This table reports calculated maximum atomic spin moment and gap between filled and empty levels for 8 point defects in crystals that contain potassium. The calculations were made with PBE in VASP 6.6.1. Before these calculations, I relaxed the crystal structures with PBEsol.

| crystal | crystal structure | defect | max. spin moment of an atom (μB) | gap between filled and empty levels (eV) |
|---|---|---|---|---|
| K2Na3F5 | R-3m | H interstitial, cell of 31 atoms | 0.36 | 2.65 |
| K2PtF6 | P-3m1 | H interstitial, cell of 28 atoms | 0.66 | 1.03 |
| K2MnS2 | Ibam | 25% Ba | 3.79 | 0.23 |
| RbKTiCl6 | F-43m | Sb-doped, cell of 36 atoms | 0.21 | 0.17 |
| K4HgAsP | R3m | Si-doped, cell of 28 atoms | 0.17 | 0.00 |
| KMnF3 | cubic perovskite | Fe-doped, cell of 40 atoms | 4.47 | 0.00 |
| K4SnTe4 | P-43m | Sn vacancy, cell of 35 atoms | 0.33 | 0.00 |
| KCl | rock salt | Te-doped, cell of 32 atoms | 0.43 | 0.00 |

I find no clear connection between the maximum atomic spin moment and the gap between filled and empty levels of these crystals.